The table below lists mean nearest-neighbour distance and density for 10 crystals with the rock-salt structure, calculated with BEEF-vdW in VASP. Mean atomic mass is fixed by composition and is listed for reference, not as a result.

| crystal | mean nearest-neighbour distance (Å) | density (g/cm³) | mean atomic mass (u) |
|---|---|---|---|
| TiN | 2.13 | 5.3 | 30.94 |
| VC | 2.08 | 5.8 | 31.48 |
| CrN | 2.09 | 6.0 | 33.00 |
| GaP | 2.58 | 4.8 | 50.35 |
| YN | 2.46 | 5.8 | 51.46 |
| CdO | 2.41 | 7.7 | 64.20 |
| ZnSe | 2.71 | 6.0 | 72.18 |
| InP | 2.78 | 5.6 | 72.90 |
| TaC | 2.24 | 14.3 | 96.48 |
| PtSe | 2.67 | 12.0 | 137.03 |

Mean nearest-neighbour distance ranges from 2.08 Å for VC to 2.78 Å for InP. Mean nearest-neighbour distance tends to follow mean atomic mass: the entries with a higher mean atomic mass mostly show a larger mean nearest-neighbour distance. The tendency breaks for TaC and GaP. Although the mean atomic mass of TaC (96.48 u) is higher than that of GaP (50.35 u), the mean nearest-neighbour distance of TaC (2.24 Å) is smaller than that of GaP (2.58 Å).